12 films that contain boron were calculated with PBEsol in VASP. The table gives their electron affinity, mean nearest-neighbour distance and ionisation energy.

```json
[
  {"crystal": "BC2N(110)", "crystal structure": "P222_1", "film": "5.1 Å", "electron affinity (eV)": 4.33, "mean nearest-neighbour distance (Å)": 1.39, "ionisation energy (eV)": 5.7},
  {"crystal": "BSbO4(100)", "crystal structure": "I-4", "film": "12.0 Å", "electron affinity (eV)": 4.31, "mean nearest-neighbour distance (Å)": 1.53, "ionisation energy (eV)": 6.6},
  {"crystal": "GaBN2(11-20)", "crystal structure": "P3m1", "film": "5.7 Å", "electron affinity (eV)": 3.28, "mean nearest-neighbour distance (Å)": 1.55, "ionisation energy (eV)": 5.2},
  {"crystal": "B2PN(11-20)", "crystal structure": "R3m", "film": "7.3 Å", "electron affinity (eV)": 4.92, "mean nearest-neighbour distance (Å)": 1.63, "ionisation energy (eV)": 5.0},
  {"crystal": "BPC2(110)", "crystal structure": "–", "film": "11 Å, B at the surface", "electron affinity (eV)": 4.67, "mean nearest-neighbour distance (Å)": 1.65, "ionisation energy (eV)": 5.0},
  {"crystal": "In2BN3(110)", "crystal structure": "–", "film": "11 Å, B at the surface", "electron affinity (eV)": 5.88, "mean nearest-neighbour distance (Å)": 1.85, "ionisation energy (eV)": 6.0},
  {"crystal": "In3BN4(10-10)", "crystal structure": "–", "film": "12 Å, B at the surface", "electron affinity (eV)": 5.42, "mean nearest-neighbour distance (Å)": 1.93, "ionisation energy (eV)": 5.5},
  {"crystal": "BAs(110)", "crystal structure": "–", "film": "14 Å, As at the surface", "electron affinity (eV)": 4.87, "mean nearest-neighbour distance (Å)": 2.04, "ionisation energy (eV)": 5.1},
  {"crystal": "AlBSbAs(11-20)", "crystal structure": "R3m", "film": "5.8 Å", "electron affinity (eV)": 4.17, "mean nearest-neighbour distance (Å)": 2.13, "ionisation energy (eV)": 4.3},
  {"crystal": "Al2B2SbAs3(010)", "crystal structure": "Cm", "film": "9.3 Å", "electron affinity (eV)": 4.47, "mean nearest-neighbour distance (Å)": 2.19, "ionisation energy (eV)": 4.9},
  {"crystal": "Al2InBP4(11-20)", "crystal structure": "P3m1", "film": "5.6 Å", "electron affinity (eV)": 4.81, "mean nearest-neighbour distance (Å)": 2.21, "ionisation energy (eV)": 5.0},
  {"crystal": "Al2BAs3(010)", "crystal structure": "Imm2", "film": "11.4 Å", "electron affinity (eV)": 4.11, "mean nearest-neighbour distance (Å)": 2.22, "ionisation energy (eV)": 4.6}
]
```

The ionisation energy is highest for BSbO4(100) at 6.6 eV and lowest for AlBSbAs(11-20) at 4.3 eV. As a rule, the entries with larger mean nearest-neighbour distances show lower ionisation energies.

Counterexample: In2BN3(110), mean nearest-neighbour distance 1.85 Å, ionisation energy 6.0 eV, against GaBN2(11-20), mean nearest-neighbour distance 1.55 Å, ionisation energy 5.2 eV. The mean nearest-neighbour distance is larger for In2BN3(110), the ionisation energy higher. Averaged over the 4 crystals that contain aluminium, the ionisation energy is 4.7 eV. The remaining entries average 5.5 eV.